**Calculated minimum optical phonon frequency, maximum zone-centre phonon frequency without LO shift and mean nearest-neighbour distance of crystals of space group Amm2**

This table gives minimum optical phonon frequency, maximum zone-centre phonon frequency without LO shift and mean nearest-neighbour distance for 11 crystals of space group Amm2. They were computed in UPET at the PET-MAD-S 1.6 level. The column of mean atomic mass is derived from the formula alone and involves no calculation.

| crystal | min. optical phonon at Γ (cm⁻¹) | max. phonon at Γ, no LO shift (cm⁻¹) | mean atomic mass (u) | mean nearest-neighbour distance (Å) |
|---|---|---|---|---|
| BaCdSn2 | 18 | 160 | 122 | 3.10 |
| ZnHg3Se4 | 16 | 188 | 123 | 2.57 |
| Ta3VSe10 | −39 | 345 | 99 | 2.37 |
| ZnSn5BiAsP2 | −59 | 393 | 100 | 2.60 |
| MgRu6As2P2 | 96 | 394 | 77 | 2.42 |
| Ta3VS10 | −62 | 498 | 65 | 2.24 |
| Ta2NbCN2 | 174 | 737 | 82 | 2.10 |
| VAlPb2O6 | 50 | 783 | 59 | 1.94 |
| Ta2NbBiO10 | 40 | 982 | 59 | 1.89 |
| Ta3VO10 | −102 | 1021 | 54 | 1.82 |
| Ta2NbPO10 | −360 | 1071 | 46 | 1.76 |

At 1071 cm⁻¹, the maximum zone-centre phonon frequency without LO shift of Ta2NbPO10 is the highest in the table. The lowest is that of BaCdSn2, at 160 cm⁻¹. The maximum zone-centre phonon frequency without LO shift and the mean nearest-neighbour distance tend to move in opposite directions: a higher maximum zone-centre phonon frequency without LO shift usually goes with a smaller mean nearest-neighbour distance. The tendency does not hold for ZnSn5BiAsP2 and ZnHg3Se4. Although the maximum zone-centre phonon frequency without LO shift of ZnSn5BiAsP2, 393 cm⁻¹, is higher than that of ZnHg3Se4, 188 cm⁻¹, its mean nearest-neighbour distance of 2.60 Å is larger than the 2.57 Å of ZnHg3Se4. The mean maximum zone-centre phonon frequency without LO shift is 964 cm⁻¹ for the 4 crystals that contain oxygen and 388 cm⁻¹ for the others. The phonon frequencies below follow the usual convention: a negative value marks an imaginary frequency, which means the structure is unstable in this form.